The lattice parameter a, density and band gap of 8 crystals with the rock-salt structure were computed at the optPBE-vdW level with VASP. The table below gives the results. Unlike the other columns, the mean atomic mass came from the formula rather than from the calculations.

```
crystal  mean atomic mass (u)   a (Å)  density (g/cm³)  band gap (eV)
PbO                    111.60  5.2779             10.1           0.00
CdO                     64.20  4.7906              7.8           0.00
ZrN                     52.62  4.6100              7.1           0.00
BaO                     76.66  5.5751              5.9           2.16
SrO                     51.81  5.2060              4.9           3.37
MgO                     20.15  4.2447              3.5           4.73
BeO                     12.51  3.6597              3.4           8.31
CaO                     28.04  4.8377              3.3           3.71
```

Where the mean atomic mass was higher, the lattice parameter a was usually larger too. An exception appeared between CdO and SrO. The mean atomic mass was 64.20 u for CdO and 51.81 u for SrO, but the lattice parameter a was 4.7906 Å and 5.2060 Å, so the lattice parameter a of CdO was smaller. The largest lattice parameter a in the table belonged to BaO (5.5751 Å), the smallest to BeO (3.6597 Å). Down one group of the periodic table, the lattice parameter a rose steadily: BeO 3.6597 Å, MgO 4.2447 Å, CaO 4.8377 Å, SrO 5.2060 Å, BaO 5.5751 Å.